# Crystals of space group P4/mmm: volume per atom and formation energy

The table that follows gathers 12 crystals of space group P4/mmm together with their volume per atom and formation energy. The values are not measured but calculated, with PBEsol as implemented in GPAW 26.7.0. Unlike the other columns, the mean atomic mass requires no calculation of the kind described here, since it is fixed by the formula.

```
crystal    volume per atom (Å³)  mean atomic mass (u)  formation energy (eV/atom)
NbZnAu6                   16.99                167.51                     -0.0228
TaRhIr2                   14.54                167.07                     -0.6588
Pb2TeS                    29.66                143.51                     -0.3724
Tl2PBr                    24.81                129.91                     -0.0469
La2In8Ir                  24.31                126.24                     -0.4779
GaFe2Au                   13.58                 94.60                      0.0441
Mn3Zn5Ag2                 13.71                 70.75                      0.0403
Mg2SnPBr3                 25.06                 62.57                     -0.9119
Fe2CoNi                   10.88                 57.33                      0.0356
V13Cu3                    12.76                 53.31                      0.0769
Sc2PBr                    17.99                 50.20                     -1.0242
KSiB12                    10.25                 14.06                      0.2177
```

The highest formation energy in the table belongs to KSiB12 and the lowest to Sc2PBr. By and large, volume per atom and formation energy run against each other in this table. A counterexample: Pb2TeS (volume per atom 29.66 Å³, formation energy -0.3724 eV/atom) and Sc2PBr (volume per atom 17.99 Å³, formation energy -1.0242 eV/atom). The volume per atom of Pb2TeS is larger, yet its formation energy is higher.